### Crystals of space group P-4m2: elastic constant C11 and formation energy

The table lists the elastic constant C11 and formation energy of 12 crystals of space group P-4m2, calculated with PET-MAD-S 1.6 in UPET 0.3.1.

| crystal | C11 (GPa) | formation energy (eV/atom) |
|---|---|---|
| HfSiC2 | 307.1 | −0.15 |
| LuNbN2F2 | 277.0 | −2.43 |
| MoSiC2 | 272.9 | 0.32 |
| HfSnC2 | 256.0 | 0.19 |
| Zr2CuAuSi4 | 212.8 | −0.50 |
| Ca3Hf3Si2C2 | 205.8 | −0.28 |
| Zr2AlSb3 | 134.5 | −0.64 |
| BeHgS2 | 122.8 | −0.67 |
| InCuSe2 | 96.5 | −0.55 |
| Hg4Te3S | 64.2 | −0.20 |
| RbGaCuAs2 | 54.6 | −0.27 |
| CdPbSe2 | 46.7 | −0.56 |

Values of formation energy range from −2.43 eV/atom for LuNbN2F2 to 0.32 eV/atom for MoSiC2. The data show no evident relation between the elastic constant C11 and the formation energy. A similar elastic constant C11 does not mean a similar formation energy. For LuNbN2F2 and MoSiC2 the elastic constant C11 is 277.0 GPa and 272.9 GPa, but the formation energy is −2.43 eV/atom and 0.32 eV/atom. Averaged over the 4 crystals that contain carbon, the formation energy is 0.02 eV/atom. The remaining crystals average −0.73 eV/atom.

Some of these crystals exist only on paper, and calculations like these do not show which of them can be made.